Listed below are the mean nearest-neighbour distance and lattice parameter b of 7 crystals of space group I4/mmm, each of them calculated at the r2SCAN level with the unnamed plane-wave code.

| crystal | mean nearest-neighbour distance (Å) | b (Å) |
|---|---|---|
| InTe | 2.8952 | 4.4651 |
| Lu2NiO4 | 1.9977 | 5.2845 |
| Y2NiO4 | 2.0293 | 5.3201 |
| La2NiO4 | 2.1306 | 5.4793 |
| AlCu3Pt4 | 2.6187 | 5.6154 |
| La2NiS4 | 2.5206 | 6.3796 |
| La2NiSe4 | 2.6337 | 6.6942 |

The largest lattice parameter b in the table is found for La2NiSe4, namely 6.6942 Å, and the smallest for InTe, namely 4.4651 Å. The lattice parameter b offers little guidance as to the mean nearest-neighbour distance here, since the two show no clear connection across the table. A steady rise in the lattice parameter b is found along La2NiO4 5.4793 Å, La2NiS4 6.3796 Å, La2NiSe4 6.6942 Å, where one element is exchanged for the next one down its group.